For 13 crystals that contain phosphorus, we calculated the densities of states near the Fermi level with rSCAN as implemented in VASP. The geometries come from an earlier relaxation with r2SCAN. The column for mean atomic mass is derived from the formula, not from the calculations.

```
crystal,mean atomic mass (u),DOS within 0.2 eV of the Fermi level (states/eV per atom)
P2O3 (P4_2/mcm),22,0.169
Sc2PCl (Fmmm),39,0.697
TiCrP (P-62m),44,0.495
Be3InAs2P (P-6m2),46,0.287
Mn2P (I4/mcm),47,1.067
Be3InSb2P (P-6m2),59,0.230
Ru2Mo2P3C (P3m1),62,0.609
MoAsP (Cm),67,0.268
ZrRuP (P-62m),74,0.618
TaNbP2 (Pmm2),84,0.097
Be3InBi2P (P-6m2),84,0.342
Ta2WMoP4 (P3m1),96,0.410
Ta2ReMoP4 (P3m1),96,0.400
```

No consistent trend connects the density of states near the Fermi level with the mean atomic mass in this table. The density of states near the Fermi level does not change in one direction along the series Be3InAs2P 0.287 states/eV per atom, Be3InSb2P 0.230 states/eV per atom, Be3InBi2P 0.342 states/eV per atom, in which a single element moves down its group. Of all crystals listed, Mn2P has the highest density of states near the Fermi level (1.067 states/eV per atom), while TaNbP2 has the lowest density of states near the Fermi level (0.097 states/eV per atom).